Calculations with PBE in GPAW have now been completed for 13 crystals that contain yttrium, and the table presents the resulting density of states near the Fermi level and maximum atomic spin moment. The structures used here were relaxed beforehand with PBEsol.

| crystal | DOS within 0.2 eV of the Fermi level (states/eV per atom) | max. spin moment of an atom (μB) |
|---|---|---|
| YScMn2O6 (P-3m1) | 0.127 | 3.516 |
| BaYMnCuO5 (P4mm) | 0.228 | 3.269 |
| BaYFeCuO5 (P4mm) | 0.229 | 3.440 |
| YTiAl2O6 (R32) | 0.272 | 0.833 |
| BaYCrCuO5 (P4mm) | 0.291 | 2.406 |
| KYIrO4 (I4mm) | 0.690 | 0.000 |
| YFe5 (P6/mmm) | 0.861 | 1.983 |
| YGaFe3Bi (P-6m2) | 0.875 | 1.957 |
| Y2V2AlSb (Amm2) | 0.956 | 1.300 |
| Y2AlFe2Sb (Amm2) | 0.968 | 1.761 |
| YNi5 (P6/mmm) | 0.980 | 0.371 |
| YGaRu3Bi (P-6m2) | 1.155 | 0.000 |
| YCo5 (P6/mmm) | 1.516 | 1.526 |

The table shows a tendency for the density of states near the Fermi level to decrease as the maximum atomic spin moment increases, though not without exceptions. YCo5 and KYIrO4 form an exception: the larger maximum atomic spin moment belongs to YCo5 (1.526 μB, compared with 0.000 μB), whereas its density of states near the Fermi level (1.516 states/eV per atom) is higher than that of KYIrO4 (0.690 states/eV per atom).

Another exception concerns YGaFe3Bi and YTiAl2O6. With a maximum atomic spin moment of 1.957 μB, YGaFe3Bi exceeds YTiAl2O6 (0.833 μB) in this respect, but its density of states near the Fermi level (0.875 states/eV per atom) is higher than that of YTiAl2O6 (0.272 states/eV per atom). A distinction can be drawn between the 3 crystals that contain barium, with a mean maximum atomic spin moment of 3.038 μB, and the rest, with 1.325 μB.